The following table gives calculated values of band gap, Poisson's ratio, longitudinal speed of sound and bulk modulus for 8 crystals that contain oxygen. The calculations were carried out in CP2K at the PBE+D3(BJ) level.

```
crystal         structure  band gap (eV)  Poisson's ratio  longitudinal speed of sound (km/s)  bulk modulus (GPa)
Sr3PbO              Pm-3m           0.00           0.1684                               3.968               42.73
Ca3PbO              Pm-3m           0.00           0.1595                               4.843               54.24
MgGeO3                R-3           3.46           0.2562                               7.782              162.60
GaInO3           P6_3/mmc           1.28           0.3169                               6.464              173.45
RbBiO2               R-3m           0.73           0.2696                               4.116               70.12
Cu2O                Pn-3m           0.45           0.4791                               4.600              121.84
Ba3PbO              Pm-3m           0.00           0.2046                               3.424               36.90
SrSnO3   cubic perovskite           0.72           0.2232                               6.476              133.63
```

At the upper end of the Poisson's ratio values stands Cu2O with 0.4791, and at the lower end stands Ca3PbO with 0.1595. The band gap and the Poisson's ratio broadly rise together: crystals whose band gap is larger usually also have a higher Poisson's ratio. An exception to the trend appears when MgGeO3 is compared with Cu2O. The band gap of MgGeO3, 3.46 eV, is larger than that of Cu2O, 0.45 eV, and still its Poisson's ratio is lower, 0.2562 against 0.4791. Averaged over the 3 crystals that contain lead, the Poisson's ratio comes to 0.1775, compared with 0.3090 for the others.